Band gap and mean nearest-neighbour distance of crystals that contain fluorine

Below are band gap and mean nearest-neighbour distance of 14 crystals that contain fluorine. All values were calculated in GPAW with PBE.

```
crystal      structure  band gap (eV)  mean nearest-neighbour distance (Å)
CaF2          fluorite            7.1                               2.3877
K2MgF4          I4/mmm            6.4                               2.2058
ZrZnF6           Fm-3m            6.4                               2.0204
Tl2SiF6          Fm-3m            4.9                               2.0340
Ba4HCl4F3        I-42m            4.3                               2.8689
NaInGeF6         F-43m            4.0                               2.0265
BiF3             Fm-3m            4.0                               2.5034
CsPbF3            Amm2            3.0                               2.6018
InOF              Fddd            1.4                               2.1622
SrAgSeF         P4/nmm            1.0                               2.6594
GaCuAsF     I2_12_12_1            0.4                               2.1556
Hg2AsF           P-6m2            0.0                               2.6501
CsTiTlAgF6       F-43m            0.0                               2.2726
CsRbVF6          F-43m            0.0                               2.1695
```

The mean nearest-neighbour distance does not follow the band gap in any clear way here.